We report the effective hole mass, density and mean nearest-neighbour distance of 10 crystals that contain bromine. All values were obtained from r2SCAN calculations performed with VASP.

| crystal | structure | hole mass (mₑ) | density (g/cm³) | mean nearest-neighbour distance (Å) |
|---|---|---|---|---|
| RbZn2BBr2O3 | R32 | 2.1 | 3.412 | 1.96 |
| Ca3BBr3N2 | R32 | 3.1 | 2.973 | 2.22 |
| Mg4AsBr4Cl | P-6 | 2.1 | 3.173 | 2.58 |
| Cu4Br3Cl | Pm-3m | 0.7 | 5.935 | 2.65 |
| LiBr | rock salt | 0.9 | 3.573 | 2.72 |
| SnPbBr2F2 | P4mm | 1.2 | 6.543 | 2.72 |
| Na2TeBr6 | Fm-3m | 1.4 | 3.611 | 2.93 |
| Rb2TeBr6 | Fm-3m | 1.6 | 4.031 | 2.96 |
| Na2AgSbBr6 | Fm-3m | 0.3 | 3.682 | 3.00 |
| CsSnIBr2 | P4/mmm | 0.1 | 4.179 | 3.21 |

Among the crystals considered, Ca3BBr3N2 has the largest effective hole mass (3.1 mₑ), while CsSnIBr2 has the smallest (0.1 mₑ). The data indicate an inverse tendency: where the effective hole mass is larger, the mean nearest-neighbour distance is mostly smaller. A counterexample is given by Rb2TeBr6 and Cu4Br3Cl. With an effective hole mass of 1.6 mₑ, Rb2TeBr6 exceeds Cu4Br3Cl (0.7 mₑ) in this respect, but its mean nearest-neighbour distance, 2.96 Å, is larger than the 2.65 Å found for Cu4Br3Cl.